Calculations with r2SCAN in the unnamed plane-wave code yield the density and volume per atom for 8 crystals of space group I4/mmm. These values make up the table. The mean atomic mass is not a result of the calculations. It follows directly from the formula.

```
crystal   density (g/cm³)  volume per atom (Å³)  mean atomic mass (u)
Lu2CuO4             9.675                  11.7                  68.2
La2CuO4             6.694                  14.4                  57.9
ZrNi2Si2            6.484                  13.6                  53.0
Y2CuO4              5.899                  12.3                  43.6
Sr3V2O7             5.378                  12.3                  39.7
TiAl4Cu             3.287                  18.5                  36.6
Li3Sb               3.378                  17.5                  35.6
Sc2CuO4             4.879                  10.6                  31.1
```

On the whole, the crystals with the higher density are also those with the higher mean atomic mass. Compare Sc2CuO4 with TiAl4Cu. The density is 4.879 g/cm³ for Sc2CuO4 and 3.287 g/cm³ for TiAl4Cu. The mean atomic mass, however, is 31.1 u for Sc2CuO4 and 36.6 u for TiAl4Cu, so it is lower for Sc2CuO4. The atoms in TiAl4Cu are heavier than those in Sc2CuO4. They also occupy more room, 18.5 Å³ per atom against 10.6 Å³. The volume difference is the larger effect, and it makes TiAl4Cu the less dense crystal. Of all crystals in the table, Lu2CuO4 has the highest density, at 9.675 g/cm³. The lowest density belongs to TiAl4Cu, at 3.287 g/cm³.